### Crystals that contain magnesium: band gap and volume per atom

The band gap and volume per atom of 12 crystals that contain magnesium were calculated with WC in SIESTA 5.4.2 and are tabulated below. Mean atomic mass is fixed by the formula and needs no calculation.

| crystal | structure | band gap (eV) | volume per atom (Å³) | mean atomic mass (u) |
|---|---|---|---|---|
| Mg3HgTe4 | P-43m | 1.366 | 34.139 | 98 |
| MgTe | zinc blende | 2.431 | 33.991 | 76 |
| Y3MgTl2 | P-3m1 | 0.000 | 26.139 | 117 |
| MgZnSe2 | P-4m2 | 1.817 | 24.963 | 62 |
| Mg5Cd3S8 | P-4 | 2.408 | 23.740 | 45 |
| MgSe | rock salt | 1.902 | 20.751 | 52 |
| Mg3Sn2As2O2 | I4/mmm | 0.000 | 18.018 | 55 |
| MgSc4HfIn2O12 | C2 | 2.590 | 14.103 | 40 |
| KMg2ScF8 | Cm | 5.173 | 13.061 | 24 |
| CaMgO2 | R-3m | 4.257 | 11.581 | 24 |
| MgZnO2 | P4/mmm | 1.650 | 9.614 | 30 |
| Mg3ZnO4 | Cmmm | 3.325 | 9.555 | 25 |

Crystals with a higher mean atomic mass generally have a smaller band gap. The tendency does not hold for MgTe and MgZnO2: the mean atomic mass of MgTe is higher (76 u against 30 u), while its band gap is larger (2.431 eV against 1.650 eV).

Band gaps calculated with WC are usually smaller than measured ones.